# Band gap and ionisation energy for a set of films with (100) faces

We calculated band gap and ionisation energy for 14 films with (100) faces with PBEsol. GPAW was used for all runs. The results are listed below.

```
crystal          crystal structure             film  band gap (eV)  ionisation energy (eV)
Al2InSbAs2(100)               Imm2           10.5 Å            0.5                   4.922
AlIn2As3(100)                 Imm2            4.2 Å            1.6                   5.279
AlGa2As3(100)                 Imm2            4.0 Å            1.6                   5.392
K3Na2Cl5(100)                 Immm            6.2 Å            4.0                   5.699
Na2MgCl4(100)                 Pbam            6.9 Å            4.1                   6.925
LaBiSe2O(100)               P4/nmm            8.2 Å            0.7                   4.970
MgZn2O3(100)                Cmc2_1           14.6 Å            1.7                   6.412
MgSiO3(100)                   C2/m           12.3 Å            4.6                   7.748
MgHg2Te2S(100)                Imm2            8.9 Å            0.7                   5.303
Sc2TeSe2(100)                I-4m2            8.2 Å            0.3                   5.444
GeSn(100)                     Pmna  8.6 Å, H-capped            0.6                   4.487
HfGeO4(100)                  I-4m2            5.7 Å            2.6                   6.420
Mg3TeSeS(100)                 Imm2            6.4 Å            2.1                   5.447
TiSiO4(100)                   Cmmm           15.6 Å            1.0                   7.533
```

- The ionisation energy ranges from 4.487 eV for GeSn(100) to 7.748 eV for MgSiO3(100).
- In most cases, the crystal with the larger band gap also has the higher ionisation energy.
- An exception: K3Na2Cl5(100) has a larger band gap than TiSiO4(100) (4.0 eV against 1.0 eV), yet its ionisation energy of 5.699 eV is lower than the 7.533 eV of TiSiO4(100).
- Another case is LaBiSe2O(100) compared with Sc2TeSe2(100). LaBiSe2O(100) has the larger band gap of the two, 0.7 eV, while Sc2TeSe2(100) has 0.3 eV. However, the ionisation energy of LaBiSe2O(100) is 4.970 eV, which is lower than the value for Sc2TeSe2(100), 5.444 eV.
- Of the crystals listed, 5 contain oxygen. Their mean ionisation energy is 6.617 eV, against 5.433 eV for the others.